Density of states near the Fermi level, Fermi velocity and formation energy for crystals of space group P4/mmm

The calculations covered 8 crystals of space group P4/mmm. They were done in Quantum ESPRESSO with PBE. The table records the density of states near the Fermi level, Fermi velocity and formation energy for each.

| crystal | DOS within 0.2 eV of the Fermi level (states/eV per atom) | mean Fermi velocity (×10⁵ m/s) | formation energy (eV/atom) |
|---|---|---|---|
| NbSiCN | 0.49 | 6.592 | 0.0510 |
| NbMo3 | 0.51 | 7.091 | -0.0808 |
| Zr2SeN | 0.61 | 7.055 | -0.8152 |
| Zr2TeN | 0.76 | 5.850 | -0.0931 |
| V2FePd | 1.07 | 2.520 | -0.1625 |
| TiCrN2 | 0.35 | 5.357 | -1.0923 |
| LiTiO2 | 0.29 | 5.290 | -2.6009 |
| Zr2SN | 0.55 | 7.797 | -1.2575 |

We looked for a link between Fermi velocity and formation energy. The table showed none that was clear.